HSE03 calculations with VASP were performed for 18 films with (11-20) faces, and the resulting electron affinity, ionisation energy and minimum direct gap are given in the table. Prior to these calculations, all structures were relaxed with PBEsol.

| crystal | crystal structure | film | electron affinity (eV) | ionisation energy (eV) | minimum direct gap (eV) |
|---|---|---|---|---|---|
| ScN(11-20) | P6_3/mmc | 5.5 Å | 1.90 | 3.6 | 1.68 |
| Ge2SnSe2S(11-20) | P3m1 | 5.9 Å | 4.00 | 4.6 | 0.91 |
| GaInSb2(11-20) | P3m1 | 8.9 Å | 3.70 | 5.0 | 1.61 |
| Cd2SnPb2S5(11-20) | R3m | 8.0 Å | 3.27 | 5.1 | 1.84 |
| AlIn2Sb2As(11-20) | P3m1 | 8.9 Å | 3.80 | 5.1 | 1.42 |
| In2CS(11-20) | P3m1 | 7.6 Å | 4.17 | 5.2 | 1.05 |
| Tl3IBr2(11-20) | P-6m2 | 9.1 Å | 2.59 | 5.5 | 2.86 |
| CdPbSeS(11-20) | R3m | 6.1 Å | 2.97 | 5.5 | 2.65 |
| CdTe(11-20) | wurtzite | 9.2 Å | 3.48 | 5.8 | 2.30 |
| Al4GaP5(11-20) | R3m | 7.7 Å | 4.20 | 6.1 | 2.10 |
| ZnHgSe2(11-20) | P3m1 | 8.3 Å | 4.14 | 6.1 | 1.93 |
| Be3CdSeS3(11-20) | R3m | 5.4 Å | 3.80 | 6.3 | 2.50 |
| Cd2SeS(11-20) | – | 8 Å, Se at the surface | 3.85 | 6.5 | 2.60 |
| CdO(11-20) | wurtzite | 5.5 Å | 4.63 | 6.5 | 1.87 |
| CdZnS2(11-20) | P3m1 | 7.9 Å | 3.58 | 6.7 | 3.09 |
| AgHF2(11-20) | R-3m | 5.6 Å | 3.36 | 7.1 | 3.69 |
| BN(11-20) | wurtzite | 5.1 Å | 2.21 | 7.3 | 5.10 |
| TiTl2F6(11-20) | P-3m1 | 11.8 Å | 3.59 | 8.3 | 4.72 |

Crystals with a higher ionisation energy tend to show a larger minimum direct gap as well. This tendency is not followed by CdO(11-20) and Tl3IBr2(11-20). Although the ionisation energy of CdO(11-20) is higher (6.5 eV against 5.5 eV), its minimum direct gap of 1.87 eV is smaller than the 2.86 eV of Tl3IBr2(11-20). The minimum direct gaps range from 0.91 eV for Ge2SnSe2S(11-20) to 5.10 eV for BN(11-20).